Calculated ionisation energy and minimum direct gap of films that contain aluminium

This table holds 9 films that contain aluminium. For each one it gives the ionisation energy and minimum direct gap, as calculated with PBEsol in GPAW.

\begin{tabular}{lrrrr}
\hline
crystal & crystal structure & film & ionisation energy (eV) & minimum direct gap (eV) \\
\hline
YAlN2(11-20) & P3m1 & 5.2 Å & 3.663 & 1.33 \\
AlGa4Bi5(100) & Imm2 & 9.0 Å & 4.147 & 0.32 \\
AlIn4SbP4(100) & I-4 & 18.7 Å & 4.645 & 1.14 \\
AlGa4As5(11-20) & R3m & 8.1 Å & 5.071 & 1.35 \\
AlGa2As2P(11-20) & P3m1 & 10.0 Å & 5.208 & 1.13 \\
Al2InAsP2(11-20) & P3m1 & 4.0 Å & 5.726 & 2.08 \\
AlH3(11-20) & R-3c & 4.4 Å & 6.314 & 3.03 \\
YAlO3(100) & Pnma & 8.0 Å & 6.329 & 3.51 \\
AlHO2(001) & Pa-3 & 7.1 Å & 6.942 & 4.08 \\
\hline
\end{tabular}

- As a rule, the ionisation energy is higher where the minimum direct gap is larger. The rule does not always hold.
- Compare YAlN2(11-20) and AlGa2As2P(11-20): minimum direct gap 1.33 eV and 1.13 eV, ionisation energy 3.663 eV and 5.208 eV. Here the crystal with the larger minimum direct gap has the lower ionisation energy, against the trend.
- The minimum direct gap ranges from 0.32 eV for AlGa4Bi5(100) to 4.08 eV for AlHO2(001).
- YAlN2(11-20) and AlGa4As5(11-20) are close in minimum direct gap, with 1.33 eV and 1.35 eV. In ionisation energy they are far apart, at 3.663 eV and 5.071 eV.
- Of the crystals here, 3 contain gallium. For them the mean minimum direct gap is 0.93 eV, against 2.53 eV for the others.